## Calculated gap between filled and empty levels and maximum atomic spin moment for a set of point defects in crystals that contain nitrogen

For 10 point defects in crystals that contain nitrogen, the gap between filled and empty levels and maximum atomic spin moment given below were computed with SIESTA 5.4.2 at the WC level. The crystal structures entering these calculations had been optimized with PBEsol.

| crystal | crystal structure | defect | gap between filled and empty levels (eV) | max. spin moment of an atom (μB) |
|---|---|---|---|---|
| Hf3Si3N8 | R3 | Si vacancy, cell of 27 atoms | 0.355 | 0.487 |
| AlBN2 | P-4m2 | B vacancy, cell of 63 atoms | 0.161 | 0.517 |
| Li12WMoN8 | P-4m2 | N vacancy (next to 6 Li and 1 Mo), cell of 43 atoms | 0.155 | 0.394 |
| InAlN2 | P3m1 | In vacancy, cell of 35 atoms | 0.063 | 0.590 |
| Si2GeN4 | Pm | N vacancy (site 1 of 8), cell of 27 atoms | 0.047 | 0.327 |
| Li2SnN2 | P-3m1 | N interstitial, cell of 31 atoms | 0.034 | 0.403 |
| GaAlN2 | P3m1 | H interstitial, cell of 37 atoms | 0.000 | 0.213 |
| LaY2N3 | P-3m1 | C-doped, cell of 24 atoms | 0.000 | 0.542 |
| Si3Ge3N8 | C2 | Ge vacancy (site 2 of 2), cell of 27 atoms | 0.000 | 0.581 |
| Si2N2O | Cmc2_1 | Cu interstitial, cell of 31 atoms | 0.000 | 0.364 |

For the crystals listed, the maximum atomic spin moment shows no evident dependence on the gap between filled and empty levels.